Calculated net spin moments per atom of crystals of three elements

For 10 crystals of three elements, the net spin moments per atom were calculated with r2SCAN. The calculations were performed with VASP 6.6.1, and the results are collected in the table. All calculations were performed on structures previously relaxed with PBE+U. Unlike the other columns, the mean atomic mass is not obtained from the calculations but from the formula of each crystal.

| crystal | mean atomic mass (u) | net moment per atom (μB) |
|---|---|---|
| KMn2F6 (Imma) | 29.2 | 1.000 |
| NbMnO3 (R3c) | 39.2 | 0.800 |
| MnCd4O5 (C2/m) | 58.5 | 0.497 |
| Sr2NiF6 (Cmce) | 38.7 | 0.222 |
| V3SbO6 (R3) | 37.1 | 0.208 |
| HfNi2O4 (P2_1) | 51.4 | 0.003 |
| Mn2SO6 (P4_2/mnm) | 26.4 | 0.000 |
| V2Co4O9 (P-3c1) | 32.1 | 0.000 |
| Cs2Ni4O7 (P-31m) | 47.1 | 0.000 |
| V2SnO6 (R3m) | 35.2 | 0.000 |

A systematic dependence of the mean atomic mass on the net spin moment per atom cannot be identified from these data. A mean net spin moment per atom of 0.574 μB is obtained for the 4 crystals that contain manganese, compared with 0.072 μB for the rest.